This table holds calculated density of states near the Fermi level and work function for 14 films with (311) faces. The method was PBEsol, run in GPAW.

| crystal | crystal structure | film | DOS within 0.2 eV of the Fermi level (states/eV per atom) | work function (eV) |
|---|---|---|---|---|
| Cs2Sr9(311) | – | 8 Å, Cs at the surface | 1.334 | 2.1 |
| Sr(311) | – | 8 Å, Sr at the surface | 1.495 | 2.5 |
| Nb(311) | bcc | 5.0 Å | 1.323 | 3.7 |
| Ta(311) | bcc | 4.5 Å | 1.324 | 3.9 |
| Mo(311) | bcc | 5.7 Å | 1.001 | 4.0 |
| Al(311) | fcc | 10.9 Å | 0.441 | 4.3 |
| Au2Ge3Sn(311) | – | 8 Å, Sn at the surface | 0.371 | 4.4 |
| AuGe2(311) | fluorite | 5.6 Å | 0.389 | 4.6 |
| Cu(311) | fcc | 9.7 Å | 0.327 | 4.6 |
| Co(311) | fcc | 10.4 Å | 1.094 | 4.6 |
| CoSi2(311) | fluorite | 4.8 Å | 0.517 | 4.8 |
| Rh(311) | fcc | 3.4 Å | 1.968 | 4.8 |
| Ni(311) | fcc | 11.5 Å | 1.665 | 4.8 |
| Pt(311) | fcc | 3.5 Å | 1.817 | 5.5 |

No clear trend links the density of states near the Fermi level to the work function in these crystals. Rh(311) has the highest density of states near the Fermi level in the table, at 1.968 states/eV per atom. Cu(311) has the lowest, at 0.327 states/eV per atom.